### Table of width of the top valence band, minimum direct gap and density for crystals of two elements

The following 6 crystals of two elements were calculated with r2SCAN, using the unnamed plane-wave code. For each crystal the table shows the width of the top valence band, minimum direct gap and density.

| crystal | structure | top valence band width (eV) | minimum direct gap (eV) | density (g/cm³) |
|---|---|---|---|---|
| KCl | rock salt | 0.48 | 5.8 | 2.0 |
| SiC | P6_3mc | 2.56 | 3.8 | 3.2 |
| AlN | zinc blende | 2.68 | 4.8 | 3.3 |
| CsI | CsCl type | 1.24 | 4.6 | 4.4 |
| ZnSe | zinc blende | 2.71 | 1.9 | 5.3 |
| HfO2 | P2_1/c | 0.74 | 4.7 | 10.1 |

The minimum direct gap ranges from 1.9 eV for ZnSe to 5.8 eV for KCl. Crystals with a larger minimum direct gap mostly have a smaller width of the top valence band, though this is a tendency and not a strict rule. AlN and CsI go against this trend. AlN has the larger minimum direct gap of the two (4.8 eV against 4.6 eV), yet its width of the top valence band (2.68 eV) is larger than that of CsI (1.24 eV).